**Calculated volume per atom, density and lattice parameter b of crystals of space group Pm that contain germanium**

Calculations with LDA in GPAW give the volume per atom, density and lattice parameter b of 10 crystals of space group Pm that contain germanium, collected in the table.

| crystal | volume per atom (Å³) | density (g/cm³) | b (Å) |
|---|---|---|---|
| Si7Ge | 20.01 | 2.79 | 3.826 |
| Si5Ge3 | 20.63 | 3.61 | 3.885 |
| Si3Ge8C | 19.50 | 4.81 | 3.796 |
| SiGe5N8 | 11.92 | 5.01 | 3.043 |
| Ge8Sn3C | 22.69 | 5.79 | 3.945 |
| Ni4Si3Ge | 11.86 | 6.86 | 3.338 |
| Hf3Ge3N8 | 13.88 | 7.40 | 3.255 |
| Pd4Si3Ge | 14.59 | 8.29 | 3.470 |
| PdPt3Si2Ge2 | 15.18 | 12.21 | 3.597 |
| Pt4Si3Ge | 14.97 | 12.99 | 3.610 |

Among these crystals, the volume per atom of Ge8Sn3C is largest, at 22.69 Å³. That of Ni4Si3Ge is smallest, at 11.86 Å³. In most cases, the volume per atom is larger where the lattice parameter b is larger. The trend does not hold for Ni4Si3Ge and SiGe5N8. Although the lattice parameter b of Ni4Si3Ge is larger (3.338 Å versus 3.043 Å), its volume per atom, 11.86 Å³, is smaller than that of SiGe5N8, 11.92 Å³. The volume per atom grows steadily as one element descends its group: Ni4Si3Ge 11.86 Å³, Pd4Si3Ge 14.59 Å³, Pt4Si3Ge 14.97 Å³.